### Computed values: density of states near the Fermi level and substitution energy of silver-doped crystals

Below are 13 silver-doped crystals. For each, the density of states near the Fermi level and substitution energy were calculated. The calculations used PBE in Quantum ESPRESSO 7.5.

```
crystal  crystal structure                      defect  DOS within 0.4 eV of the Fermi level (states/eV per atom)  substitution energy (eV)
TiZnGa2             P4/mmm  Ag-doped, cell of 32 atoms                                                      0.339                      0.18
CuAu                P4/mmm  Ag-doped, cell of 32 atoms                                                      0.305                      0.23
NaAu2          cubic Laves  Ag-doped, cell of 24 atoms                                                      0.257                      0.30
YNi2           cubic Laves  Ag-doped, cell of 24 atoms                                                      0.705                      0.67
Ta6In5            P6_3/mmc  Ag-doped, cell of 44 atoms                                                      0.553                      0.91
CuOsO3                R-3c  Ag-doped, cell of 40 atoms                                                      0.698                      1.06
Ni3Pt           Cu3Au type  Ag-doped, cell of 32 atoms                                                      1.531                      1.07
MnCoSb        half-Heusler  Ag-doped, cell of 24 atoms                                                      0.596                      1.11
ScNi2          cubic Laves  Ag-doped, cell of 24 atoms                                                      0.823                      1.12
Ni                     fcc  Ag-doped, cell of 27 atoms                                                      1.523                      1.22
Co                     fcc  Ag-doped, cell of 27 atoms                                                      1.064                      1.46
InPt5P              P4/mmm  Ag-doped, cell of 28 atoms                                                      0.327                      1.49
Al3NiCu               P3m1  Ag-doped, cell of 30 atoms                                                      0.222                      1.94
```

Ag-doped Al3NiCu has the highest substitution energy in the table, at 1.94 eV. Ag-doped TiZnGa2 has the lowest, at 0.18 eV. Knowing the substitution energy of a crystal in this table says little about its density of states near the Fermi level. Ag-doped CuOsO3 and Ag-doped Ni3Pt have nearly the same substitution energy, 1.06 eV and 1.07 eV. Their density of states near the Fermi level differs clearly, 0.698 states/eV per atom against 1.531 states/eV per atom. The defects considered are neutral. Energies use the pure elements as the source and sink of atoms.